Films that contain zirconium: electron affinity, ionisation energy and band gap

For 15 films that contain zirconium the table gives electron affinity, ionisation energy and band gap. The numbers were calculated with HSE06@PBE, run in GPAW 26.7.0. Before these calculations, the structures had been relaxed with PBEsol.

```json
[
  {"crystal": "ZrSiC2(10-10)", "crystal structure": "P6_3mc", "film": "14.2 Å", "electron affinity (eV)": 2.8, "ionisation energy (eV)": 3.50, "band gap (eV)": 0.69},
  {"crystal": "ZrGeTe4(110)", "crystal structure": "Cmc2_1", "film": "3.8 Å", "electron affinity (eV)": 3.5, "ionisation energy (eV)": 5.35, "band gap (eV)": 1.82},
  {"crystal": "ZrS2(001)", "crystal structure": "P2_1/c", "film": "6.2 Å", "electron affinity (eV)": 4.8, "ionisation energy (eV)": 6.99, "band gap (eV)": 2.19},
  {"crystal": "Li2ZrN2(10-11)", "crystal structure": "P-3m1", "film": "5.0 Å", "electron affinity (eV)": 1.1, "ionisation energy (eV)": 3.40, "band gap (eV)": 2.28},
  {"crystal": "Zr5Se2O8(101)", "crystal structure": "–", "film": "15 Å, Se at the surface", "electron affinity (eV)": 3.9, "ionisation energy (eV)": 6.37, "band gap (eV)": 2.42},
  {"crystal": "ZrNF(001)", "crystal structure": "P2_1/c", "film": "10.6 Å", "electron affinity (eV)": 1.2, "ionisation energy (eV)": 3.68, "band gap (eV)": 2.45},
  {"crystal": "Zr3S2O4(100)", "crystal structure": "–", "film": "8 Å, S at the surface", "electron affinity (eV)": 4.6, "ionisation energy (eV)": 7.17, "band gap (eV)": 2.52},
  {"crystal": "ZrHfS4(010)", "crystal structure": "P2_1/c", "film": "6.3 Å", "electron affinity (eV)": 4.1, "ionisation energy (eV)": 7.35, "band gap (eV)": 3.28},
  {"crystal": "BaLa2ZrO6(001)", "crystal structure": "P2_1/c", "film": "9.0 Å", "electron affinity (eV)": 1.4, "ionisation energy (eV)": 5.42, "band gap (eV)": 3.97},
  {"crystal": "Ba2ZrO4(001)", "crystal structure": "I4/mmm", "film": "6.7 Å", "electron affinity (eV)": 0.9, "ionisation energy (eV)": 4.94, "band gap (eV)": 3.99},
  {"crystal": "ZrSiN2F2(010)", "crystal structure": "Fdd2", "film": "9.8 Å", "electron affinity (eV)": 2.7, "ionisation energy (eV)": 6.96, "band gap (eV)": 4.23},
  {"crystal": "Zr3Si3Br2N6F4(010)", "crystal structure": "–", "film": "7 Å, Br at the surface", "electron affinity (eV)": 2.3, "ionisation energy (eV)": 6.63, "band gap (eV)": 4.29},
  {"crystal": "ZrHfO4(001)", "crystal structure": "P2_1", "film": "5.2 Å", "electron affinity (eV)": 1.4, "ionisation energy (eV)": 5.79, "band gap (eV)": 4.40},
  {"crystal": "Zr3Ge2O10(001)", "crystal structure": "–", "film": "8 Å, Ge at the surface", "electron affinity (eV)": 3.9, "ionisation energy (eV)": 8.30, "band gap (eV)": 4.41},
  {"crystal": "ZrO2(100)", "crystal structure": "Pca2_1", "film": "10.5 Å", "electron affinity (eV)": 3.1, "ionisation energy (eV)": 8.54, "band gap (eV)": 5.45}
]
```

Crystals with a higher ionisation energy tend to have a larger electron affinity as well, though not in every case. Take Zr3Si3Br2N6F4(010) and ZrGeTe4(110): the ionisation energy is higher for Zr3Si3Br2N6F4(010) (6.63 eV against 5.35 eV), but the electron affinity is smaller (2.3 eV against 3.5 eV).

The same thing happens with ZrO2(100) and ZrS2(001). ZrO2(100) has the higher ionisation energy of the two, 8.54 eV compared with 6.99 eV, and still its electron affinity of 3.1 eV is smaller than that of ZrS2(001), which is 4.8 eV. The largest electron affinity belongs to ZrS2(001), at 4.8 eV, and the smallest electron affinity to Ba2ZrO4(001), at 0.9 eV. For the 3 crystals that contain sulfur, the mean electron affinity comes to 4.5 eV. The others average 2.4 eV. Compare ZrS2(001) and ZrSiN2F2(010): the ionisation energy is almost equal (6.99 eV against 6.96 eV), the electron affinity is not (4.8 eV against 2.7 eV).